The table below gives the density and lattice parameter a of 17 crystals of the WC type, calculated with MACE-MPA-0 in MACE 0.3.16. The mean atomic mass follows from the formula alone and was not calculated.

```
crystal  mean atomic mass (u)  density (g/cm³)  a (Å)
LuZr                      133            8.503   3.34
LuY                       132            7.154   3.56
HfCu                      121           11.222   3.09
InSb                      118            7.116   3.37
HfCr                      115           10.847   3.10
InAg                      111            8.718   3.25
HfAl                      103            8.781   3.09
HfN                        96           13.431   3.09
InNi                       87            8.643   3.15
AlMo                       61            6.570   2.85
FeNi                       57            8.337   2.53
MoB                        53            7.832   2.97
ZrN                        53            7.038   3.14
AlCu                       45            5.569   2.77
AlCo                       43            5.881   2.72
TiN                        31            5.259   2.89
AlN                        20            3.748   2.84
```

- In the table, LuY has the largest lattice parameter a and FeNi the smallest lattice parameter a, with values of 3.56 Å and 2.53 Å respectively.
- There is a general tendency for the mean atomic mass to be higher where the lattice parameter a is larger.
- This does not hold for TiN and FeNi. The lattice parameter a of TiN is larger, at 2.89 Å against 2.53 Å, but its mean atomic mass is lower, at 31 u against 57 u.
- HfCr and ZrN have nearly the same lattice parameter a (3.10 Å and 3.14 Å) but clearly different values of mean atomic mass (115 u and 53 u).